We calculate the band gap and ionisation energy of 9 films with (11-20) faces with PW91 in GPAW, and the table below gives the results. The crystal structures come from an earlier relaxation with PBE.

```
crystal            crystal structure    film  band gap (eV)  ionisation energy (eV)
AgBiS2(11-20)                   R-3m   8.1 Å          0.990                    4.84
InN(11-20)                  wurtzite   5.4 Å          0.376                    5.26
Zn2TeSe(11-20)                   R3m   4.2 Å          2.336                    5.68
CdS(11-20)                  wurtzite  10.5 Å          1.663                    6.12
MgZnSe2(11-20)                  P3m1   8.3 Å          2.351                    6.14
MgZn3Se2S2(11-20)               P3m1   4.0 Å          3.062                    6.22
Mg2SeS(11-20)                   P3m1  12.5 Å          2.987                    6.37
Li2TaSbO6(11-20)                 R-3   5.2 Å          2.435                    6.57
NaHClF(11-20)                    R3m  10.2 Å          4.775                    6.99
```

As a tendency, the table pairs a higher ionisation energy with a larger band gap. Li2TaSbO6(11-20) and MgZn3Se2S2(11-20) go against this tendency: Li2TaSbO6(11-20) has the higher ionisation energy (6.57 eV against 6.22 eV), yet its band gap is smaller, 2.435 eV against 3.062 eV.